**Crystals of space group P3_121 that contain oxygen, calculated minimum direct gaps**

This memo covers 6 crystals of space group P3_121 that contain oxygen. Their minimum direct gaps were calculated with SIESTA 5.4.2 using PBE, and the results are tabulated below. Mean atomic masses are taken from the formulae rather than from the calculations.

| crystal | minimum direct gap (eV) | mean atomic mass (u) |
|---|---|---|
| B2O3 | 6.5 | 14 |
| CO2 | 6.1 | 15 |
| SiO2 | 5.9 | 20 |
| Al2O3 | 3.5 | 20 |
| TiO2 | 3.4 | 27 |
| Ga2O3 | 1.5 | 37 |

Of the crystals listed, B2O3 has the largest minimum direct gap (6.5 eV) and Ga2O3 the smallest (1.5 eV). The data suggest that the minimum direct gap is generally smaller for crystals with a higher mean atomic mass. Down one group of the periodic table, the minimum direct gap drops step by step: B2O3 6.5 eV, Al2O3 3.5 eV, Ga2O3 1.5 eV.